Elastic constant C33 and Young's modulus of crystals that contain nitrogen

The table below lists 11 crystals that contain nitrogen with their elastic constant C33 and Young's modulus, all calculated with HSE06 in the unnamed code.

```
crystal           C33 (GPa)  Young's modulus (GPa)
Ti3C2N (I4/mmm)         595                 546.86
Hf3C2N (I4/mmm)         561                 501.97
Cr2N (P-31m)            436                 404.96
V6CN2 (P-31m)           514                 391.03
CdWN2 (P6_3/mmc)        381                 264.31
GaIn4N5 (R-3m)          405                 257.57
MgHfN2 (P3m1)           379                 201.93
NbVN2 (P3m1)            538                 164.97
AgAsN2 (I-42d)          184                 151.41
Zr2N2O (I4/mmm)         286                 118.87
MgSn3C4N8 (R-3m)        185                  68.55
```

There is a tendency for the elastic constant C33 to be higher where the Young's modulus is higher. CdWN2 has a higher Young's modulus than NbVN2 (264.31 GPa vs. 164.97 GPa), yet the elastic constant C33 of CdWN2 is lower: 381 GPa vs. 538 GPa. Ti3C2N has the highest elastic constant C33 in the table at 595 GPa, and AgAsN2 the lowest elastic constant C33 at 184 GPa.